Gap between filled and empty levels, maximum atomic spin moment and distance to the site's neighbours for a set of point defects in crystals that contain selenium

Calculations with PBEsol in VASP give the gap between filled and empty levels, maximum atomic spin moment and distance to the site's neighbours for each of the 9 point defects in crystals that contain selenium in the table.

| crystal | crystal structure | defect | gap between filled and empty levels (eV) | max. spin moment of an atom (μB) | mean distance to neighbours (Å) |
|---|---|---|---|---|---|
| SnSe2O6 | P2_1/c | 8.33% N | 0.71 | 0.6 | 1.80 |
| CdSeO3 | Pnma | 8.33% N | 0.45 | 0.4 | 1.75 |
| Mg2CdSe2S | Cmc2_1 | 8.33% As | 0.30 | 0.3 | 2.61 |
| PdSeO4 | C2/c | 16.7% Ag | 0.26 | 0.4 | 2.13 |
| CdSe | zinc blende | 25% Mn | 0.18 | 4.2 | 2.50 |
| K2Se3 | Cc | Sb-doped, cell of 30 atoms | 0.12 | 0.2 | 2.59 |
| AlGaP2Se8 | C2 | 12.5% Cl | 0.12 | 0.1 | 2.74 |
| InTlSe2 | I4/mcm | 25% Mg | 0.00 | 0.1 | 3.51 |
| Ca4Sb2Se | P-6m2 | 25% Sn | 0.00 | 0.1 | 3.07 |

If we take only the 3 crystals that contain cadmium, the mean maximum atomic spin moment is 1.6 μB. The crystals outside this group give a mean of 0.2 μB. As a tendency, a larger distance to the site's neighbours goes with a smaller maximum atomic spin moment. A few crystals may depart from it. Compare CdSe with 25% Mn with CdSeO3 with 8.33% N: the distance to the site's neighbours is larger for CdSe with 25% Mn (2.50 Å) than for CdSeO3 with 8.33% N (1.75 Å), while the maximum atomic spin moment of CdSe with 25% Mn (4.2 μB) is larger than that of CdSeO3 with 8.33% N (0.4 μB). This is an exception to the tendency.